### Table of band gap, volume per atom, lattice parameter c and density for crystals of space group P-4c2

This page collects 10 crystals of space group P-4c2 together with their band gap, volume per atom, lattice parameter c and density, which we calculated with PBEsol using VASP.

| crystal | band gap (eV) | volume per atom (Å³) | c (Å) | density (g/cm³) |
|---|---|---|---|---|
| Ru2Pb3 | 0.2 | 20.66 | 10.269 | 13.24 |
| Co2Pb3 | 0.0 | 19.59 | 10.083 | 12.54 |
| Os2Si3 | 0.7 | 13.98 | 8.880 | 11.04 |
| Ru2Sn3 | 0.0 | 18.81 | 9.900 | 9.85 |
| Ru2Ge3 | 0.3 | 15.06 | 9.230 | 9.26 |
| Co2Sn3 | 0.0 | 17.50 | 9.628 | 9.00 |
| Ga3Co2 | 0.0 | 13.22 | 8.342 | 8.21 |
| Ru2Si3 | 0.4 | 13.62 | 8.845 | 6.98 |
| Co2Si3 | 0.0 | 11.84 | 8.309 | 5.67 |
| Fe2Si3 | 0.2 | 11.65 | 8.373 | 5.58 |

- The density ranges from 5.58 g/cm³ for Fe2Si3 up to 13.24 g/cm³ for Ru2Pb3.
- The volume per atom and the density broadly move together here, with a larger volume per atom typically paired with a higher density.
- One exception to this is Co2Sn3, which has a larger volume per atom than Os2Si3 (17.50 Å³ against 13.98 Å³), yet its density of 9.00 g/cm³ is lower than the 11.04 g/cm³ of Os2Si3.
- In g/cm³, the density equals 1.6605 times the mean atomic mass in u divided by the volume per atom in Å³.
- Splitting the table helps here: the 4 crystals that contain silicon reach a mean density of 7.32 g/cm³, and the remaining ones 10.35 g/cm³.
- The series Ru2Si3 6.98 g/cm³, Ru2Ge3 9.26 g/cm³, Ru2Sn3 9.85 g/cm³, Ru2Pb3 13.24 g/cm³ replaces one element by the next heavier one in its group, and the density increases each time.